Using CP2K, the density of states near the Fermi level, work function and surface energy of 15 films that contain zirconium were calculated with LDA. The results are tabulated below.

```json
[
  {"crystal": "ZrCo2Si2(100)", "crystal structure": "I4/mmm", "film": "7.4 Å", "DOS within 0.2 eV of the Fermi level (states/eV per atom)": 0.987, "work function (eV)": 4.791, "surface energy (J/m²)": 3.1},
  {"crystal": "ZrGe(001)", "crystal structure": "Pnma", "film": "10.8 Å", "DOS within 0.2 eV of the Fermi level (states/eV per atom)": 0.508, "work function (eV)": 4.139, "surface energy (J/m²)": 1.7},
  {"crystal": "ZrTiMo2C4(010)", "crystal structure": "C2/m", "film": "4.6 Å", "DOS within 0.2 eV of the Fermi level (states/eV per atom)": 0.414, "work function (eV)": 4.315, "surface energy (J/m²)": 3.5},
  {"crystal": "ZrN(001)", "crystal structure": "rock salt", "film": "13.7 Å", "DOS within 0.2 eV of the Fermi level (states/eV per atom)": 0.291, "work function (eV)": 2.651, "surface energy (J/m²)": 1.8},
  {"crystal": "ZrAlC2(110)", "crystal structure": "P4/mmm", "film": "6.8 Å", "DOS within 0.2 eV of the Fermi level (states/eV per atom)": 0.550, "work function (eV)": 4.553, "surface energy (J/m²)": 1.4},
  {"crystal": "ZrCuSiAs(100)", "crystal structure": "P4/nmm", "film": "3.6 Å", "DOS within 0.2 eV of the Fermi level (states/eV per atom)": 0.693, "work function (eV)": 4.954, "surface energy (J/m²)": 1.8},
  {"crystal": "ZrTe(010)", "crystal structure": "Pnma", "film": "5.6 Å", "DOS within 0.2 eV of the Fermi level (states/eV per atom)": 0.985, "work function (eV)": 4.089, "surface energy (J/m²)": 1.2},
  {"crystal": "ZrAl3(100)", "crystal structure": "I4/mmm", "film": "4.0 Å", "DOS within 0.2 eV of the Fermi level (states/eV per atom)": 0.982, "work function (eV)": 4.119, "surface energy (J/m²)": 1.9},
  {"crystal": "ZrNiSi2(100)", "crystal structure": "Pmn2_1", "film": "7.7 Å", "DOS within 0.2 eV of the Fermi level (states/eV per atom)": 0.328, "work function (eV)": 4.288, "surface energy (J/m²)": 1.7},
  {"crystal": "ZrTiSi2(100)", "crystal structure": "Pmn2_1", "film": "3.7 Å", "DOS within 0.2 eV of the Fermi level (states/eV per atom)": 0.733, "work function (eV)": 4.275, "surface energy (J/m²)": 2.3},
  {"crystal": "ZrH(101)", "crystal structure": "P4_2/mmc", "film": "5.4 Å", "DOS within 0.2 eV of the Fermi level (states/eV per atom)": 0.998, "work function (eV)": 4.348, "surface energy (J/m²)": 1.8},
  {"crystal": "ZrB12(001)", "crystal structure": "Fm-3m", "film": "11.1 Å", "DOS within 0.2 eV of the Fermi level (states/eV per atom)": 0.161, "work function (eV)": 5.528, "surface energy (J/m²)": 4.2},
  {"crystal": "ZrTiSi2Ge2(110)", "crystal structure": "F222", "film": "4.3 Å", "DOS within 0.2 eV of the Fermi level (states/eV per atom)": 0.507, "work function (eV)": 4.474, "surface energy (J/m²)": 1.5},
  {"crystal": "Zr3Si2(100)", "crystal structure": "P4/mbm", "film": "3.6 Å", "DOS within 0.2 eV of the Fermi level (states/eV per atom)": 1.173, "work function (eV)": 3.996, "surface energy (J/m²)": 2.6},
  {"crystal": "ZrGeSb(101)", "crystal structure": "P4/nmm", "film": "10.4 Å", "DOS within 0.2 eV of the Fermi level (states/eV per atom)": 0.347, "work function (eV)": 4.837, "surface energy (J/m²)": 1.4}
]
```

The highest density of states near the Fermi level in the table is found for Zr3Si2(100) (1.173 states/eV per atom), the lowest for ZrB12(001) (0.161 states/eV per atom). Across the table, the work function shows no clear dependence on the density of states near the Fermi level.